**Elastic constant C44 and elastic constant C33 of crystals of space group P4/nmm**

For 9 crystals of space group P4/nmm, elastic constant C44 and elastic constant C33 were computed. The method was PET-OMat-S, and the program was UPET 0.3.1. The table shows the results.

```
crystal  C44 (GPa)  C33 (GPa)
MnAuAs           3      120.1
ThAs2           24      114.1
LaClO           26       79.6
LiBeAs          40      103.8
LiMgP           58      109.9
NaTiAs          21       61.3
LaAgSb2         33       77.1
ThBi2           18       84.5
ThSb2           19       92.3
```

MnAuAs has the highest elastic constant C33 in the table, 120.1 GPa. The lowest elastic constant C33 belongs to NaTiAs, with 61.3 GPa. No clear link between the elastic constant C44 and the elastic constant C33 appears here. Series with one element moving down a group: ThAs2 114.1 GPa, ThSb2 92.3 GPa, ThBi2 84.5 GPa. The elastic constant C33 falls at each step.